For 12 crystals that contain cadmium, the minimum direct gaps were calculated with revPBE, using Quantum ESPRESSO 7.5. The results are collected in the table that follows. All structures entered the calculations already relaxed, the relaxation having been done with PBE. The mean atomic mass is included for reference. It depends only on the formula and not on any calculation.

```
crystal	structure	minimum direct gap (eV)	mean atomic mass (u)
CdHg2Te3	C2	0.902	149.4
Cd2Pb8Te5S5	Cm	1.005	134.0
CdTe	zinc blende	0.678	120.0
Cd4Te3Se	P-43m	0.586	113.9
Cd4TeSe3	P3m1	0.175	101.8
CdPbS2	R3m	1.610	95.9
Cd3HgSeS3	P3m1	0.210	89.1
ZnCd3Se3S	Pm	0.751	83.9
Zn2CdO3	Imm2	0.268	48.5
MgCdSn2O6	R3	1.812	47.0
MgZnCdO3	Imm2	0.864	41.7
Mn2CdO4	Fddd	1.031	40.9
```

- The minimum direct gap ranges from 0.175 eV for Cd4TeSe3 to 1.812 eV for MgCdSn2O6.
- The mean atomic mass does not appear to follow the minimum direct gap in any recognisable way here.
- Averaged over the 4 crystals that contain selenium, the minimum direct gap is 0.430 eV. For the remainder, the average is 1.021 eV.